# Calculated volume per atom and density of crystals of space group I4/mmm that contain phosphorus

Using PBE in VASP, we obtained the volume per atom and density of 12 crystals of space group I4/mmm that contain phosphorus. The table shows them. The mean atomic mass is not a calculated result. It follows from the formula.

| crystal | volume per atom (Å³) | density (g/cm³) | mean atomic mass (u) |
|---|---|---|---|
| Li2P | 16.50 | 1.50 | 14.95 |
| NaP2 | 19.48 | 2.41 | 28.31 |
| Si2P3 | 22.92 | 2.16 | 29.82 |
| Sc4BP3 | 17.89 | 3.29 | 35.44 |
| Si2GeP3 | 18.49 | 3.32 | 36.95 |
| GaP2 | 19.75 | 3.69 | 43.89 |
| NbP3 | 14.80 | 5.21 | 46.46 |
| Na2P2Te | 21.76 | 3.60 | 47.11 |
| YNi2P2 | 14.16 | 6.29 | 53.65 |
| Ga4P | 19.91 | 5.17 | 61.97 |
| InP | 21.82 | 5.55 | 72.90 |
| AlIn2As2P | 26.76 | 4.52 | 72.91 |

For density, YNi2P2 stands at the top with 6.29 g/cm³. Li2P stands at the bottom with 1.50 g/cm³. In most cases, a higher density goes with a higher mean atomic mass.

An exception is YNi2P2. Its density of 6.29 g/cm³ is higher than the 4.52 g/cm³ of AlIn2As2P. Its mean atomic mass of 53.65 u is lower than the 72.91 u of AlIn2As2P. Although the atoms of AlIn2As2P are heavier on average, AlIn2As2P has the lower density. Its atoms occupy more space, 26.76 Å³ against 14.16 Å³ for YNi2P2. This fully explains the difference.